Table of volume per atom, density and formation energy, crystals that contain platinum

The table below lists the volume per atom, density and formation energy of 10 crystals that contain platinum, calculated with PET-OMAD-S in UPET 0.3.1. The column for mean atomic mass requires no calculation of the kind described above. It is determined by the formula.

```json
[
  {"crystal": "LuPtBi", "structure": "P-43m", "mean atomic mass (u)": 193, "volume per atom (Å³)": 24.9, "density (g/cm³)": 12.88, "formation energy (eV/atom)": -0.76},
  {"crystal": "LaPt5", "structure": "P6/mmm", "mean atomic mass (u)": 186, "volume per atom (Å³)": 18.4, "density (g/cm³)": 16.73, "formation energy (eV/atom)": -0.63},
  {"crystal": "CuPt7", "structure": "Fm-3m", "mean atomic mass (u)": 179, "volume per atom (Å³)": 14.6, "density (g/cm³)": 20.33, "formation energy (eV/atom)": -0.07},
  {"crystal": "Pt2Sn3", "structure": "P6_3/mmc", "mean atomic mass (u)": 149, "volume per atom (Å³)": 21.3, "density (g/cm³)": 11.63, "formation energy (eV/atom)": -0.53},
  {"crystal": "Pt3Ge2", "structure": "Cmcm", "mean atomic mass (u)": 146, "volume per atom (Å³)": 15.9, "density (g/cm³)": 15.22, "formation energy (eV/atom)": -0.45},
  {"crystal": "Pt2Si", "structure": "P-62m", "mean atomic mass (u)": 139, "volume per atom (Å³)": 14.3, "density (g/cm³)": 16.16, "formation energy (eV/atom)": -0.67},
  {"crystal": "HfPtSi", "structure": "half-Heusler", "mean atomic mass (u)": 134, "volume per atom (Å³)": 18.4, "density (g/cm³)": 12.10, "formation energy (eV/atom)": -1.05},
  {"crystal": "PtMo3", "structure": "Pm-3n", "mean atomic mass (u)": 121, "volume per atom (Å³)": 15.2, "density (g/cm³)": 13.18, "formation energy (eV/atom)": -0.12},
  {"crystal": "Ti4PdPt3Si2Sn2", "structure": "Cmm2", "mean atomic mass (u)": 98, "volume per atom (Å³)": 17.9, "density (g/cm³)": 9.08, "formation energy (eV/atom)": -0.83},
  {"crystal": "La2AlPtSi2", "structure": "Imm2", "mean atomic mass (u)": 93, "volume per atom (Å³)": 22.0, "density (g/cm³)": 7.01, "formation energy (eV/atom)": -0.91}
]
```

On the whole, the formation energy is higher where the density is higher, though the tendency is not strict. Comparing LaPt5 with PtMo3 gives a counterexample. The density is higher for LaPt5 (16.73 g/cm³ against 13.18 g/cm³), while the formation energy is lower (-0.63 eV/atom against -0.12 eV/atom).